In this exercise we work with 7 crystals with the Heusler structure, whose elastic constant C11, lattice parameter a and elastic constant C44 were computed at the SevenNet-l3i5 level in SevenNet 0.13.0.

```
crystal	C11 (GPa)	a (Å)	C44 (GPa)
CuAg2Sn	80	6.623	23.3
MnAg2Sn	86	6.699	28.3
Zn2FeSi	55	6.097	35.7
NbAgRu2	251	6.354	44.5
FeNi2Si	132	5.684	48.8
MnNi2Sb	83	6.062	61.6
MnNi2Sn	130	6.049	69.2
```

Of all entries, MnAg2Sn shows the largest lattice parameter a (6.699 Å), while FeNi2Si shows the smallest (5.684 Å). As a rule, though not without exceptions, a higher elastic constant C44 goes with a smaller lattice parameter a in this table. Against the tendency, MnAg2Sn combines a higher elastic constant C44 than CuAg2Sn (28.3 GPa against 23.3 GPa) with a lattice parameter a that is larger (6.699 Å against 6.623 Å).